Calculated volume per atom and density of states near the Fermi level of crystals with the rock-salt structure

Below you will find 9 crystals with the rock-salt structure, together with their volume per atom and density of states near the Fermi level. These numbers were calculated using CP2K and optB88-vdW.

```
crystal  volume per atom (Å³)  DOS within 0.2 eV of the Fermi level (states/eV per atom)
TiC                    10.207                                                       0.15
ScN                    11.417                                                       0.02
HfC                    12.506                                                       0.13
ZrC                    13.004                                                       0.15
GaSe                   21.729                                                       0.46
PdTe                   22.771                                                       0.66
HgSe                   24.872                                                       0.58
LaS                    25.640                                                       0.50
GaTe                   26.928                                                       0.45
```

The volume per atom ranges from 10.207 Å³ for TiC up to 26.928 Å³ for GaTe. The volume per atom and the density of states near the Fermi level tend to rise together in this table, although not without exception. Compared with PdTe, GaTe has the larger volume per atom (26.928 Å³ against 22.771 Å³), yet its density of states near the Fermi level of 0.45 states/eV per atom is lower than the 0.66 states/eV per atom of PdTe. The series TiC 10.207 Å³, ZrC 13.004 Å³, HfC 12.506 Å³ changes just one element, going down a group of the periodic table. The volume per atom, however, goes up at some steps and down at others. Among the crystals in the table, 3 contain carbon. Their mean volume per atom is 11.906 Å³, whereas the mean for the others is 22.226 Å³.